Crystals of three elements and their calculated density and mean nearest-neighbour distance

All values of density and mean nearest-neighbour distance in the table refer to 12 crystals of three elements and were computed with UPET 0.3.1 at the PET-OMat-S+D3(BJ) level.

```json
[
  {"crystal": "Ga2In3As5", "structure": "R3m", "density (g/cm³)": 5.411, "mean nearest-neighbour distance (Å)": 2.5353},
  {"crystal": "AlGa2As3", "structure": "I-4m2", "density (g/cm³)": 4.730, "mean nearest-neighbour distance (Å)": 2.4569},
  {"crystal": "ScAgBr4", "structure": "P2/m", "density (g/cm³)": 4.666, "mean nearest-neighbour distance (Å)": 2.6812},
  {"crystal": "Cd2AsBr", "structure": "R3m", "density (g/cm³)": 5.102, "mean nearest-neighbour distance (Å)": 2.6450},
  {"crystal": "InAuCl4", "structure": "C2/m", "density (g/cm³)": 4.780, "mean nearest-neighbour distance (Å)": 2.5650},
  {"crystal": "NbGaO4", "structure": "Cmmm", "density (g/cm³)": 5.589, "mean nearest-neighbour distance (Å)": 1.9974},
  {"crystal": "GeSn5N8", "structure": "Pm", "density (g/cm³)": 5.902, "mean nearest-neighbour distance (Å)": 1.9876},
  {"crystal": "SrMg2As2", "structure": "P-3m1", "density (g/cm³)": 3.892, "mean nearest-neighbour distance (Å)": 2.7638},
  {"crystal": "GeAsSe", "structure": "Pnna", "density (g/cm³)": 4.962, "mean nearest-neighbour distance (Å)": 2.4171},
  {"crystal": "WMoSe4", "structure": "P-6m2", "density (g/cm³)": 8.290, "mean nearest-neighbour distance (Å)": 2.5305},
  {"crystal": "Hf3Ge3N8", "structure": "Pm", "density (g/cm³)": 7.157, "mean nearest-neighbour distance (Å)": 1.9114},
  {"crystal": "CsSnBr3", "structure": "cubic perovskite", "density (g/cm³)": 4.134, "mean nearest-neighbour distance (Å)": 3.1522}
]
```

A smaller mean nearest-neighbour distance is mostly found in crystals whose density is higher. This trend does not hold for every pair, however. Of Cd2AsBr and AlGa2As3, Cd2AsBr has the higher density (5.102 g/cm³ against 4.730 g/cm³), yet its mean nearest-neighbour distance (2.6450 Å) is larger than that of AlGa2As3 (2.4569 Å).